None of the values below were measured. The elastic constant C13, Young's modulus and elastic constant C12 of these 12 crystals that contain gallium were calculated with PET-OMAD-S in UPET 0.3.1.

| crystal | C13 (GPa) | Young's modulus (GPa) | C12 (GPa) |
|---|---|---|---|
| Y2AlGa2N5 (I-4m2) | 119.8 | 104 | 69.41 |
| ScAl4GaN6 (P3m1) | 108.2 | 225 | 126.29 |
| Sc2Al2GaN5 (R3m) | 94.2 | 177 | 109.54 |
| Y6ScGaN8 (R-3m) | 89.0 | 229 | 123.67 |
| GaInN2 (R3m) | 85.6 | 177 | 96.71 |
| Ga2In2AsN3 (R3m) | 69.2 | 106 | 92.69 |
| Ga8Bi2SbP5 (R3m) | 36.4 | 72 | 43.16 |
| Al5GaSb2As4 (P3m1) | 32.2 | 83 | 37.34 |
| Ga3InSb3As (P3m1) | 26.6 | 60 | 33.52 |
| Li3Ga2 (R-3m) | 6.9 | 72 | 17.97 |
| Li3GaIn (R3m) | 6.6 | 61 | 17.60 |
| LaGa2N3 (P-3m1) | -9.3 | 230 | 192.26 |

As a rule, elastic constant C12 and Young's modulus rise together in this table. The tendency has exceptions, among them ScAl4GaN6 and Y6ScGaN8. Although the elastic constant C12 of ScAl4GaN6 is higher, at 126.29 GPa against 123.67 GPa, its Young's modulus is lower: 225 GPa against 229 GPa. On average, the elastic constant C12 comes to 115.80 GPa for the 7 crystals that contain nitrogen, and to 29.92 GPa for the rest.